Crystals that contain tin: minimum direct gap and volume per atom

For 12 crystals that contain tin, the table gives the minimum direct gap and volume per atom as calculated with r2SCAN in the unnamed code. The mean atomic mass follows from the formula alone and was not calculated.

| crystal | mean atomic mass (u) | minimum direct gap (eV) | volume per atom (Å³) |
|---|---|---|---|
| Si4SnC5 (Cm) | 29.11 | 1.70 | 11.312 |
| SnSiO4 (C222_1) | 35.13 | 3.72 | 16.100 |
| SrCaZrSnO6 (F-43m) | 43.36 | 4.74 | 13.608 |
| Si3Sn9O16 (C222) | 50.31 | 1.56 | 14.379 |
| Si7Sn3 (R3m) | 55.27 | 0.37 | 24.268 |
| Ce3SnO8 (C2/m) | 55.59 | 2.03 | 12.841 |
| Ce2CdSnO6 (R3) | 60.74 | 0.73 | 15.011 |
| ZrSnPb2O6 (P4/mmm) | 72.03 | 2.94 | 13.977 |
| SiGe2Sn (Pmn2_1) | 73.01 | 0.39 | 24.724 |
| SiSn (P6_3mc) | 73.40 | 0.64 | 27.205 |
| GeSnSe4 (I-4) | 84.54 | 1.86 | 30.387 |
| SnSe2 (C222_1) | 92.22 | 1.31 | 35.868 |

The largest volume per atom belongs to SnSe2 at 35.868 Å³, the smallest volume per atom to Si4SnC5 at 11.312 Å³. Volume per atom and mean atomic mass mostly rise together: a larger volume per atom usually means a higher mean atomic mass. One exception is SnSiO4 compared with Ce3SnO8: a larger volume per atom (16.100 Å³ against 12.841 Å³), but a lower mean atomic mass (35.13 u against 55.59 u). The volume per atom averages 14.319 Å³ among the 6 crystals that contain oxygen and 25.627 Å³ among the rest.